**The elastic constant C44, volume per atom and band gap of crystals that contain carbon, as calculated**

The following table holds calculated values of the elastic constant C44, volume per atom and band gap for 8 crystals that contain carbon. The calculations were done with optB88-vdW in VASP 6.6.1. The mean atomic mass is not a result of the calculations but follows directly from the formula.

```json
[
  {"crystal": "Se2C", "structure": "rutile", "C44 (GPa)": 3.0, "volume per atom (Å³)": 30.064, "band gap (eV)": 2.044, "mean atomic mass (u)": 57},
  {"crystal": "CS2", "structure": "rutile", "C44 (GPa)": 3.5, "volume per atom (Å³)": 25.982, "band gap (eV)": 2.685, "mean atomic mass (u)": 25},
  {"crystal": "CO2", "structure": "rutile", "C44 (GPa)": 9.5, "volume per atom (Å³)": 13.705, "band gap (eV)": 6.438, "mean atomic mass (u)": 15},
  {"crystal": "GeCO4", "structure": "I-4", "C44 (GPa)": 51.3, "volume per atom (Å³)": 11.134, "band gap (eV)": 4.135, "mean atomic mass (u)": 25},
  {"crystal": "HfC", "structure": "zinc blende", "C44 (GPa)": 58.4, "volume per atom (Å³)": 15.967, "band gap (eV)": 0.307, "mean atomic mass (u)": 95},
  {"crystal": "TaC", "structure": "zinc blende", "C44 (GPa)": 86.6, "volume per atom (Å³)": 14.129, "band gap (eV)": 0.000, "mean atomic mass (u)": 96},
  {"crystal": "SiC", "structure": "wurtzite", "C44 (GPa)": 154.2, "volume per atom (Å³)": 10.513, "band gap (eV)": 2.447, "mean atomic mass (u)": 20},
  {"crystal": "HfC", "structure": "rock salt", "C44 (GPa)": 172.2, "volume per atom (Å³)": 12.550, "band gap (eV)": 0.000, "mean atomic mass (u)": 95}
]
```

The highest elastic constant C44 in the table is found for HfC (rock salt) (172.2 GPa), and the lowest for Se2C (3.0 GPa). Where the elastic constant C44 is higher, the volume per atom is mostly smaller. This does not hold for HfC (zinc blende) and CO2. The elastic constant C44 of HfC (zinc blende) is higher (58.4 GPa against 9.5 GPa), but its volume per atom is larger, at 15.967 Å³ against 13.705 Å³.